Calculated volume per atom and effective hole mass for crystals of space group I-4

I used ABINIT 10.8.3 with PBEsol to calculate the volume per atom and effective hole mass of the 16 crystals of space group I-4 in this table.

| crystal | volume per atom (Å³) | hole mass (mₑ) |
|---|---|---|
| AlPO4 | 15.7 | 3.9 |
| SiSnS4 | 24.6 | 0.8 |
| Mg5Te4Se | 31.8 | 0.4 |
| AlGaHgS4 | 22.2 | 0.4 |
| Ga2HgS4 | 22.3 | 0.4 |
| ZrHfTi2O8 | 10.5 | 1.7 |
| SrW2PbO8 | 14.6 | 2.2 |
| VAlS4 | 22.3 | 0.8 |
| AlPS4 | 22.0 | 0.9 |
| CaIn2Te4 | 34.7 | 1.0 |
| ZrHfSi2O8 | 9.7 | 1.5 |
| LiSiBS4 | 18.0 | 0.6 |
| In2CdS4 | 25.3 | 0.4 |
| Li8PH2N | 11.8 | 1.7 |
| WMoPb2O8 | 14.8 | 1.4 |
| Ga2CdS4 | 22.2 | 0.5 |

CaIn2Te4 has the largest volume per atom in the table, 34.7 Å³, and ZrHfSi2O8 has the smallest volume per atom, 9.7 Å³. On the whole, the volume per atom is smaller where the effective hole mass is larger.

One pair that does not fit is CaIn2Te4 (effective hole mass 1.0 mₑ, volume per atom 34.7 Å³) and AlGaHgS4 (effective hole mass 0.4 mₑ, volume per atom 22.2 Å³). The effective hole mass of CaIn2Te4 is larger, and still its volume per atom is larger. AlPO4 and ZrHfSi2O8 also go against the trend: AlPO4 has the larger effective hole mass (3.9 mₑ against 1.5 mₑ), yet its volume per atom is larger, 15.7 Å³ against 9.7 Å³ for ZrHfSi2O8. I split the table: the 5 crystals that contain oxygen average 13.1 Å³ in volume per atom, the remaining ones 23.4 Å³.